In this round I calculated effective electron mass and formation energy for 9 crystals of space group P-3m1 using SIESTA 5.4.2 with PW91, and I list the values here.

| crystal | electron mass (mₑ) | formation energy (eV/atom) |
|---|---|---|
| Cs3Cd2PbF9 | 0.53 | -2.6585 |
| KAgCl2 | 0.39 | -1.3267 |
| Na5LiF6 | 0.61 | -2.8915 |
| CsAgCl2 | 0.36 | -1.3258 |
| K5LiF6 | 0.56 | -2.8785 |
| Mg3P2 | 0.34 | -0.6878 |
| Y2InN3 | 0.42 | -1.3084 |
| RbAgCl2 | 0.37 | -1.3150 |
| KAgBr2 | 0.30 | -1.1808 |

The effective electron mass ranges from 0.30 mₑ for KAgBr2 to 0.61 mₑ for Na5LiF6. As far as I can see, the effective electron mass tends to run against the formation energy: where the formation energy is higher, the effective electron mass is usually smaller. The trend does not hold for Y2InN3 and CsAgCl2. Although the formation energy of Y2InN3 is higher (-1.3084 eV/atom compared with -1.3258 eV/atom), its effective electron mass of 0.42 mₑ is larger than the 0.36 mₑ of CsAgCl2. The effective electron mass drops steadily along KAgCl2 0.39 mₑ, RbAgCl2 0.37 mₑ, CsAgCl2 0.36 mₑ, where one element is replaced by the next one down its group.